For 11 films with (110) faces, the electron affinity, band gap and ionisation energy were calculated with PBEsol using GPAW, and the results are collected in the table below.

```
crystal       crystal structure                    film  electron affinity (eV)  band gap (eV)  ionisation energy (eV)
RbBr(110)             CsCl type                   8.6 Å                    1.58           3.64                    5.22
NaLiCl2(110)             P4/mmm                  10.7 Å                    1.40           5.35                    6.75
CdSnAs2(110)              I-42d                   8.6 Å                    4.35           0.60                    4.95
MgZnO2(110)              P4/mmm                   4.2 Å                    3.38           1.25                    4.63
ZrO2(110)              I4_1/amd                   8.5 Å                    2.78           3.57                    6.35
GaP(110)            zinc blende                   9.6 Å                    4.40           0.92                    5.32
CsRbCl2(110)             P4/mmm                  13.5 Å                    1.17           4.61                    5.78
Al3Sb2P(110)                  –  13 Å, P at the surface                    4.43           0.53                    4.96
GaAlAs2(110)             Pmn2_1                   3.6 Å                    4.75           0.29                    5.04
LuAuSn(110)        half-Heusler                   4.6 Å                    3.65           0.24                    3.89
CaTe(110)             rock salt                  20.0 Å                    3.08           1.24                    4.32
```

The electron affinity ranges from 1.17 eV for CsRbCl2(110) up to 4.75 eV for GaAlAs2(110). The band gap and the electron affinity broadly move in opposite directions: entries whose band gap is larger mostly have an electron affinity that is smaller. GaP(110) and LuAuSn(110) illustrate an exception: the band gap of GaP(110) (0.92 eV) is larger than that of LuAuSn(110) (0.24 eV), but the electron affinity of GaP(110) (4.40 eV) is larger than that of LuAuSn(110) (3.65 eV).